The table below lists the defect formation energy, outward shift of the neighbours and maximum shift of a host atom of 8 point defects in crystals that contain selenium, calculated with PET-OMat-S in UPET 0.3.1.

```
crystal,crystal structure,defect,defect formation energy (eV),mean outward shift of neighbours (Å),max. shift of a host atom (Å)
Ga2HgSe4,I-4,"Hg-on-Ga antisite (site 1 of 2), cell of 35 atoms",1.7,0.2,0.2
Zn4SeS3,P3m1,"S-on-Se antisite, cell of 32 atoms",-0.3,-0.1,0.1
ZrHf2Se3S3,–,"Zr-on-Hf antisite (next to 5 S and 1 Se), sheet, cell of 27 atoms",0.1,0.0,0.0
CuRh2Se4,spinel,"Rh-on-Se antisite, cell of 28 atoms",2.9,0.0,0.1
Zn3Cd2SeS4,R3m,"Zn-on-Cd antisite (site 2 of 2), cell of 30 atoms",-0.4,-0.2,0.2
MnSe,R-3m,"Mn-on-Se antisite, cell of 28 atoms",4.2,-0.3,0.9
MgSe,wurtzite,"Se vacancy, cell of 35 atoms",1.5,-0.3,0.4
ZrHfSe4,R-3m,"Se vacancy (next to 3 Hf, 3 Se and 1 Zr), cell of 23 atoms",0.0,-0.2,0.7
```

Sorting the table by maximum shift of a host atom shows the outward shift of the neighbours generally decreasing, with some exceptions. The tendency does not hold for the Hg-on-Ga antisite in Ga2HgSe4 and the S-on-Se antisite in Zn4SeS3. The maximum shift of a host atom is 0.2 Å for the Hg-on-Ga antisite in Ga2HgSe4 and 0.1 Å for the S-on-Se antisite in Zn4SeS3, while the outward shift of the neighbours is 0.2 Å and −0.1 Å respectively, so the outward shift of the neighbours of the Hg-on-Ga antisite in Ga2HgSe4 is larger.